The table below lists the band gap, density and Young's modulus of 12 crystals that contain phosphorus, as calculated with PBEsol in the unnamed plane-wave code. The mean atomic mass needs no calculation of this kind, since it follows from the formula alone.

```
crystal,band gap (eV),density (g/cm³),mean atomic mass (u),Young's modulus (GPa)
AlGaSbP (I-4m2),0.31,4.265,62.4,94.3
Mg2GeSnAs3P (P1),0.80,4.061,62.0,63.4
Ba3Na3BiP2 (P-6),0.49,4.581,83.5,49.6
Ga5BP6 (Cm),1.06,4.097,45.4,150.9
TaAsP (C2/m),0.00,9.618,95.6,272.6
Ta2V2Si4As3P (I4mm),0.00,7.848,69.3,272.1
TaNbP2 (Pc),0.00,8.993,84.0,303.3
AlGaP2S8 (C2),1.82,2.645,34.6,40.8
AlGa3SbP3 (Pmm2),0.47,4.242,56.4,111.3
Mo3As2P (P-62c),0.00,8.505,78.1,306.1
MgCdGe2P4 (I-4),1.32,3.827,50.7,86.8
ScAlInBP4 (Cm),0.00,3.693,40.2,91.6
```

On the whole, the density is higher where the Young's modulus is higher, though the tendency is not without exceptions. The tendency has exceptions. One is Ga5BP6, which has a higher Young's modulus than Ba3Na3BiP2 (150.9 GPa against 49.6 GPa) but a density of 4.097 g/cm³, lower than the 4.581 g/cm³ of Ba3Na3BiP2. Mo3As2P and TaAsP also run against the tendency. Although the Young's modulus of Mo3As2P is higher (306.1 GPa, compared with 272.6 GPa for TaAsP), its density is lower, at 8.505 g/cm³ as opposed to 9.618 g/cm³. No crystal in the table exceeds Mo3As2P in Young's modulus, which reaches 306.1 GPa there, and none falls below AlGaP2S8, at 40.8 GPa.